# Computed distance to the site's neighbours and change in volume per atom for point defects in crystals that contain nickel

Listed below are the distance to the site's neighbours and change in volume per atom of 12 point defects in crystals that contain nickel. All values were calculated with MACE-MPA-0 in MACE.

| crystal | crystal structure | defect | mean distance to neighbours (Å) | change in volume (%) |
|---|---|---|---|---|
| Ni3O8 | R-3 | S-doped, cell of 33 atoms | 1.613 | 5.4 |
| CoNi2Si6 | Immm | Sb-doped, cell of 36 atoms | 2.462 | 2.2 |
| Al2CoNi | P2/m | Pd-doped, cell of 32 atoms | 2.662 | 1.4 |
| LuNi2B2C | I4/mmm | 25% Cu | 2.147 | 1.3 |
| NiRuSi2 | Pmn2_1 | 12.5% Al | 2.521 | 0.9 |
| Zn5Ni4Ag | P4/mmm | 12.5% Fe | 2.635 | 0.9 |
| Fe2Ni3 | R-3m | 8.33% Mn | 2.529 | 0.8 |
| NiS | NiAs type | 5.56% Cr | 2.462 | 0.7 |
| NiPtIr2Si4 | Pm | Al-doped, cell of 32 atoms | 2.590 | 0.4 |
| InNi2SbO6 | R3 | 12.5% Zn | 2.145 | 0.4 |
| ZrNi2Si2 | I4/mmm | Cu-doped, cell of 25 atoms | 2.320 | 0.3 |
| NiPdGe | P4/nmm | 12.5% Fe | 2.634 | 0.1 |

The change in volume per atom is largest for S-doped Ni3O8 (5.4 %) and smallest for NiPdGe with 12.5% Fe (0.1 %). In this set, the distance to the site's neighbours does not follow the change in volume per atom in any clear way.